**Computed band gap, density and mean nearest-neighbour distance of crystals of space group Pm that contain oxygen**

The table below lists the band gap, density and mean nearest-neighbour distance of 13 crystals of space group Pm that contain oxygen. All values were calculated with PBEsol in the unnamed code.

| crystal | band gap (eV) | density (g/cm³) | mean nearest-neighbour distance (Å) |
|---|---|---|---|
| Hf2TiTaO8 | 0.0 | 9.1 | 2.022 |
| BaSrVSbO6 | 0.0 | 5.0 | 1.988 |
| Zn3CdO4 | 0.3 | 6.1 | 1.986 |
| HfTi2TaO8 | 0.0 | 7.2 | 1.975 |
| MgCdCu2O4 | 0.0 | 5.5 | 1.974 |
| TaNbBi2O10 | 0.0 | 6.7 | 1.956 |
| Mg2ZnNiO4 | 0.0 | 4.2 | 1.950 |
| Hf2SiSnO8 | 2.7 | 7.8 | 1.947 |
| Hf2TiGeO8 | 3.3 | 7.7 | 1.893 |
| HfMoO5 | 0.6 | 6.2 | 1.877 |
| ZrSi2GeO8 | 1.5 | 5.1 | 1.839 |
| TaVO5 | 0.9 | 6.0 | 1.813 |
| TaNbV2O10 | 1.6 | 4.9 | 1.773 |

- The band gap mostly falls as the mean nearest-neighbour distance rises.
- The tendency does not hold for Zn3CdO4 and Mg2ZnNiO4. Although the mean nearest-neighbour distance is larger for Zn3CdO4, at 1.986 Å compared with 1.950 Å, its band gap of 0.3 eV is larger than the 0.0 eV of Mg2ZnNiO4.
- With a mean nearest-neighbour distance of 1.956 Å, TaNbBi2O10 is close to Hf2SiSnO8 at 1.947 Å. Its band gap of 0.0 eV, however, lies well apart from the 2.7 eV of Hf2SiSnO8.